Calculations with PET-OMAD-S in UPET give the mean nearest-neighbour distance, shear modulus, transverse speed of sound and bulk modulus listed below for 12 crystals of space group Pm-3m.

```
crystal	mean nearest-neighbour distance (Å)	shear modulus (GPa)	transverse speed of sound (km/s)	bulk modulus (GPa)
KLi3I4	3.15	9.99	1.6	18
Sb	3.06	30.74	2.1	62
BaSr3Cl8	3.02	13.11	2.0	36
Pb4SeS3	2.98	24.62	1.8	53
Sc4BiSb3	2.92	36.05	2.4	67
Cd3SnS4	2.74	31.99	2.3	74
Sc3PbS4	2.69	37.87	2.7	89
Li3AgCl4	2.62	16.05	2.3	41
Zr4C3N	2.32	153.71	4.7	221
Hf4C3N	2.29	172.07	3.6	240
Ta3NbC4	2.22	148.92	3.4	299
Ti4C3N	2.13	167.40	5.7	262
```

The bulk modulus ranges from 18 GPa for KLi3I4 to 299 GPa for Ta3NbC4. The table shows a tendency for the shear modulus to be higher in crystals whose bulk modulus is higher. One exception concerns Ta3NbC4 and Hf4C3N. The bulk modulus is higher for Ta3NbC4 (299 GPa) than for Hf4C3N (240 GPa), while the shear modulus of Ta3NbC4, at 148.92 GPa, is lower than that of Hf4C3N, at 172.07 GPa.